# Films with (111) faces that contain silicon: electron affinity, ionisation energy and minimum direct gap

The table lists the electron affinity, ionisation energy and minimum direct gap of 6 films with (111) faces that contain silicon. All values were calculated with PBE in GPAW 26.7.0.

```
crystal     crystal structure                               film  electron affinity (eV)  ionisation energy (eV)  minimum direct gap (eV)
Si3F(111)                   –   10 Å, H-capped, F at the surface                   5.717                     6.6                     1.32
Si3Br(111)                  –  10 Å, H-capped, Br at the surface                   4.460                     5.4                     1.45
Si4F(111)                   –   13 Å, H-capped, F at the surface                   5.778                     6.6                     1.47
Si3Cl(111)                  –  10 Å, H-capped, Cl at the surface                   4.807                     5.8                     1.49
Si(111)               diamond                   12.5 Å, H-capped                   3.776                     4.8                     1.65
Si3H(111)                   –   10 Å, H-capped, H at the surface                   3.693                     4.8                     1.74
```

Of all the crystals, Si3H(111) has the largest minimum direct gap. It is 1.74 eV. At the other end stands Si3F(111), with 1.32 eV. There is a trend. A higher ionisation energy tends to go with a smaller minimum direct gap. Not every pair follows the trend. Take Si4F(111) and Si3Br(111), with an ionisation energy of 6.6 eV and 5.4 eV. The minimum direct gap values are 1.47 eV and 1.45 eV. So the minimum direct gap of Si4F(111) is larger, against the trend.